# Calculated Debye temperature and band gap of crystals that contain rubidium

The table below lists the Debye temperature and band gap of 7 crystals that contain rubidium, as calculated with rev-vdW-DF2 in CP2K 2026.2.

| crystal | elastic Debye temperature (K) | band gap (eV) |
|---|---|---|
| Rb2Te (antifluorite) | 120 | 1.7 |
| Rb2Sr2I3Cl3 (Pmmm) | 154 | 3.3 |
| CsRbCd2Br6 (Fm-3m) | 178 | 0.6 |
| RbCdBr3 (cubic perovskite) | 178 | 0.7 |
| RbF (rock salt) | 232 | 5.5 |
| Rb2Ca2BrCl5 (Cmmm) | 240 | 4.5 |
| CsRbNaScF6 (P4/nmm) | 327 | 7.0 |

At 327 K, the Debye temperature of CsRbNaScF6 is the highest in this set. That of Rb2Te, at 120 K, is the lowest. A tendency is apparent: where the band gap is larger, the Debye temperature is usually higher as well. This does not hold for Rb2Te and CsRbCd2Br6. The band gap is 1.7 eV for Rb2Te and 0.6 eV for CsRbCd2Br6, whereas the Debye temperature is 120 K for Rb2Te and 178 K for CsRbCd2Br6, so that the Debye temperature of Rb2Te is lower. The calculations say nothing about whether these crystals can be made, and some of them have so far existed only on paper.